The data set covers 13 point defects in crystals that contain zirconium. For each of them it gives the gap between filled and empty levels and maximum atomic spin moment, calculated with HSE06 using the unnamed code. These calculations start from structures that had already been relaxed with PBE.

```
crystal     crystal structure                                      defect  gap between filled and empty levels (eV)  max. spin moment of an atom (μB)
BaZrO3                 I4/mcm                  La-doped, cell of 30 atoms                                      0.00                             0.243
ZrCdSeC                  P3m1                  Ta-doped, cell of 36 atoms                                      0.00                             0.150
Ba2ZrSnO6               Fm-3m                   N-doped, cell of 40 atoms                                      0.00                             0.680
ZrTi3O8                  C222  Ti vacancy (site 2 of 2), cell of 35 atoms                                      0.34                             1.122
ZrHf3O8                    P1  Hf vacancy (site 1 of 3), cell of 23 atoms                                      0.40                             0.773
ZrHfSi2O8                  Pm  Si vacancy (site 2 of 2), cell of 23 atoms                                      0.48                             1.192
ZrO2                   P2_1/c                                      25% Ta                                      0.60                             0.306
Zr2HfTiO8                  Pm                  Bi-doped, cell of 48 atoms                                      0.68                             0.223
ZrHfTi2O8                Pmm2                  In-doped, cell of 24 atoms                                      0.86                             0.765
ZrSeF2                 P4/mmm                  Nb-doped, cell of 32 atoms                                      0.92                             0.618
Zr3TiO8                 I-42m                  Nb-doped, cell of 48 atoms                                      1.41                             0.446
ZrTi2Pb3O9               P4mm                  Au-doped, cell of 30 atoms                                      1.83                             0.511
ZrZnF6                  Fm-3m            F interstitial, cell of 33 atoms                                      2.41                             0.589
```

No clear connection between maximum atomic spin moment and gap between filled and empty levels can be seen in these data.